Calculated net spin moment per atom, bulk modulus, shear modulus and Debye temperature of crystals of three elements

For each of 9 crystals of three elements, the table lists the net spin moment per atom, bulk modulus, shear modulus and Debye temperature. These are computed values, obtained with PBEsol as implemented in the unnamed plane-wave code.

```
crystal                   net moment per atom (μB)  bulk modulus (GPa)  shear modulus (GPa)  elastic Debye temperature (K)
KMnF3 (cubic perovskite)                      0.00               69.30                28.25                          390.4
MgVS2 (C2/m)                                  0.00               92.26                54.03                          507.5
Ir3WO8 (Immm)                                 0.07              288.30                87.09                          419.2
Al4CoNi3 (Im-3m)                              0.10              175.10                74.06                          511.6
In2CoNi (P4/mmm)                              0.18              142.93                54.45                          321.4
Ti2CrN3 (Immm)                                0.30              290.92               179.16                          879.9
MnZnF6 (Fm-3m)                                0.38               95.16                36.07                          445.1
GdGaO3 (C2/m)                                 1.40              144.15                53.69                          395.5
FeCoNi (P3m1)                                 1.56              204.95                64.75                          408.2
```

On the whole, a higher bulk modulus goes together with a higher shear modulus in this table. Compare MnZnF6 with MgVS2. The bulk modulus of MnZnF6 is higher (95.16 GPa against 92.26 GPa), while its shear modulus is lower (36.07 GPa against 54.03 GPa), contrary to the tendency. No crystal in the table exceeds the bulk modulus of Ti2CrN3, which is 290.92 GPa, and none falls below that of KMnF3, which is 69.30 GPa.